### Crystals of space group P3m1 that contain phosphorus, calculated effective electron mass and density

Effective electron mass and density were calculated for 9 crystals of space group P3m1 that contain phosphorus with PBEsol in VASP and are collected below.

<table>
<tr><th>crystal</th><th>electron mass (mₑ)</th><th>density (g/cm³)</th></tr>
<tr><td>YAlP2</td><td>0.552</td><td>2.9</td></tr>
<tr><td>AlGa3P4</td><td>0.289</td><td>3.7</td></tr>
<tr><td>Al3GaIn4P8</td><td>0.182</td><td>3.9</td></tr>
<tr><td>AlGa2AsP2</td><td>0.364</td><td>4.0</td></tr>
<tr><td>YGa7P8</td><td>0.624</td><td>4.0</td></tr>
<tr><td>AlGa3In2P6</td><td>0.174</td><td>4.1</td></tr>
<tr><td>Ga3InP4</td><td>0.177</td><td>4.4</td></tr>
<tr><td>GaIn3P4</td><td>0.073</td><td>4.6</td></tr>
<tr><td>AlIn2As2P</td><td>0.043</td><td>4.8</td></tr>
</table>

The highest density belongs to AlIn2As2P (4.8 g/cm³) and the lowest to YAlP2 (2.9 g/cm³). Crystals with a higher density mostly have a smaller effective electron mass. YGa7P8 and AlGa3P4 go against the trend. Density: 4.0 g/cm³ and 3.7 g/cm³. Effective electron mass: 0.624 mₑ and 0.289 mₑ, so the effective electron mass of YGa7P8 is larger.